Calculations with RPBE in SIESTA provided the minimum direct gaps of 12 crystals that contain tellurium, which are summarized in the table below. These calculations start from structures that had previously been relaxed with PBEsol. Unlike the other columns, the mean atomic mass is taken from the formula and not from the calculations.

| crystal | mean atomic mass (u) | minimum direct gap (eV) |
|---|---|---|
| Pb4TeSe2S (C2/m) | 143.3 | 0.54 |
| Cd4Hg4Te7Se (P3m1) | 139.0 | 0.20 |
| MgCd3Hg3Te7 (R3m) | 132.6 | 0.42 |
| ZnCdHgTe3 (Imm2) | 126.9 | 0.63 |
| KAg2SbTe4 (I-42m) | 110.9 | 0.42 |
| Ga2CdTe4 (I-4) | 108.9 | 1.35 |
| Zn4Cd4Te7Se (P3m1) | 105.2 | 1.19 |
| GeTe (R3m) | 100.1 | 0.42 |
| MgZn3CdTe5 (R3m) | 97.1 | 1.38 |
| Mg4Cd4Te7Se (P3m1) | 94.9 | 1.51 |
| Mg5TeS4 (R-3m) | 37.7 | 1.13 |
| Na2TeO3 (Pma2) | 36.9 | 3.24 |

There is a general tendency for the minimum direct gap to be smaller in crystals whose mean atomic mass is higher. Not every pair follows the rule. For ZnCdHgTe3 the mean atomic mass is 126.9 u and for GeTe it is 100.1 u, yet the minimum direct gap of ZnCdHgTe3 (0.63 eV) is larger than that of GeTe (0.42 eV). The comparison of Pb4TeSe2S with MgCd3Hg3Te7 also runs against the tendency. Although the mean atomic mass of Pb4TeSe2S is higher (143.3 u against 132.6 u), its minimum direct gap of 0.54 eV is larger than the 0.42 eV found for MgCd3Hg3Te7. If the table is split into the 3 crystals that contain mercury and the remainder, the mean minimum direct gap is 0.42 eV in the first group and 1.24 eV in the second. The largest minimum direct gap in the table belongs to Na2TeO3, at 3.24 eV, and the smallest to Cd4Hg4Te7Se, at 0.20 eV.